## Crystals of space group F-43m: calculated lattice parameter a and density of states near the Fermi level

Calculations with PBEsol, run in GPAW, gave the lattice parameter a and density of states near the Fermi level of 15 crystals of space group F-43m, which are listed in the table.

\begin{tabular}{lrr}
\hline
crystal & a (Å) & DOS within 0.2 eV of the Fermi level (states/eV per atom) \\
\hline
BaInCuH6 & 7.6771 & 0.1 \\
CaLiTl2 & 7.3399 & 0.6 \\
MgCdAgSn & 6.9487 & 0.5 \\
MgZnAgSn & 6.7488 & 0.5 \\
MgAgAuSn & 6.7206 & 0.3 \\
ZrHfAlPt & 6.5579 & 1.5 \\
MgZnAgGe & 6.5195 & 0.5 \\
ZrHfAlNi & 6.4666 & 1.7 \\
LiMgPdSn & 6.4303 & 0.3 \\
MgZnAgSi & 6.4059 & 0.5 \\
LiTlCuAu & 6.3442 & 0.3 \\
Li2InRh & 6.2401 & 0.4 \\
Li2InIr & 6.2386 & 0.3 \\
AlCuPtRh & 6.0414 & 0.7 \\
MnInFeCo & 5.9225 & 1.3 \\
\hline
\end{tabular}

- The values did not reveal any clear link between the lattice parameter a and the density of states near the Fermi level.
- Among the crystals in the table, 3 contain aluminium. Their mean density of states near the Fermi level came to 1.3 states/eV per atom, while the remaining crystals averaged 0.5 states/eV per atom.
- In this set, the density of states near the Fermi level was highest for ZrHfAlNi, with 1.7 states/eV per atom, and lowest for BaInCuH6, with 0.1 states/eV per atom.
- A nearly equal lattice parameter a did not mean a similar density of states near the Fermi level: ZrHfAlPt (6.5579 Å) and MgZnAgGe (6.5195 Å) gave a density of states near the Fermi level of 1.5 states/eV per atom and 0.5 states/eV per atom, respectively.